# Elastic constant C33, Poisson's ratio and longitudinal speed of sound for a set of crystals that contain niobium

Below are 14 crystals that contain niobium with their elastic constant C33, Poisson's ratio and longitudinal speed of sound, all computed with PBEsol using the unnamed code.

| crystal | C33 (GPa) | Poisson's ratio | longitudinal speed of sound (km/s) |
|---|---|---|---|
| Na2TaNbO6 (R3) | 218.23 | 0.28 | 6.07 |
| HfNbSi (P3m1) | 237.23 | 0.36 | 4.61 |
| Ti3NbGe2 (I4mm) | 311.92 | 0.32 | 5.97 |
| NbAlRu2 (P4/mmm) | 424.16 | 0.29 | 6.52 |
| NbRe2 (CdI2 type) | 473.69 | 0.32 | 5.42 |
| Zr2NbC2N (P-3m1) | 483.02 | 0.22 | 8.43 |
| NbWC (R3m) | 488.40 | 0.36 | 5.58 |
| NbW3 (P4/mmm) | 491.74 | 0.31 | 5.25 |
| HfNbCN (I4_1md) | 594.70 | 0.23 | 7.03 |
| ZrHf2NbN4 (P4/mmm) | 616.22 | 0.26 | 6.79 |
| ZrTiNb2N4 (P4mm) | 636.31 | 0.27 | 8.36 |
| HfNb3N4 (P-6m2) | 652.62 | 0.24 | 7.68 |
| TaNb5N6 (P-6m2) | 671.28 | 0.24 | 8.11 |
| Ta2NbN3 (P-6) | 682.58 | 0.25 | 6.82 |

A higher longitudinal speed of sound generally goes with a lower Poisson's ratio here, though not in every case. Not every pair fits. Although the longitudinal speed of sound of ZrTiNb2N4 is higher than that of HfNbCN (8.36 km/s, 7.03 km/s), its Poisson's ratio, 0.27, is higher than the 0.23 of HfNbCN. A further exception is NbWC compared with NbW3. The longitudinal speed of sound of NbWC (5.58 km/s) is higher than that of NbW3 (5.25 km/s), but its Poisson's ratio (0.36) is higher than that of NbW3 (0.31). The 7 crystals that contain nitrogen have a mean Poisson's ratio of 0.24, the others one of 0.32.